**Mean nearest-neighbour distance and density across crystals of space group Pm**

The table below lists the mean nearest-neighbour distance and density of 9 crystals of space group Pm, calculated with r2SCAN in the unnamed code. Keep in mind that the mean atomic mass is taken from the formula and is not an output of the calculations.

```
crystal      mean atomic mass (u)  mean nearest-neighbour distance (Å)  density (g/cm³)
AlCd2AgTe4                    109                                2.703             5.46
In2AgAu5O4                    116                                2.080            10.02
Co3PtSi3Ge                     66                                2.293             8.65
Hf5WMo2N8                      86                                2.210            12.85
Zr3HfSi2C2                     67                                2.360             7.61
K2TaNbO6                       45                                2.093             5.79
HfSi2Ge3N8                     40                                1.789             5.41
TaNb3O10                       44                                1.849             4.27
Pd3Pt3SiGe2                   120                                2.468            13.21
```

There is a general trend for the mean nearest-neighbour distance and the mean atomic mass to rise together, although it does not hold for every crystal. The rule does not hold for every pair. Although Co3PtSi3Ge has the larger mean nearest-neighbour distance (2.293 Å, compared with 2.080 Å for In2AgAu5O4), its mean atomic mass of 66 u is lower than the 116 u of In2AgAu5O4.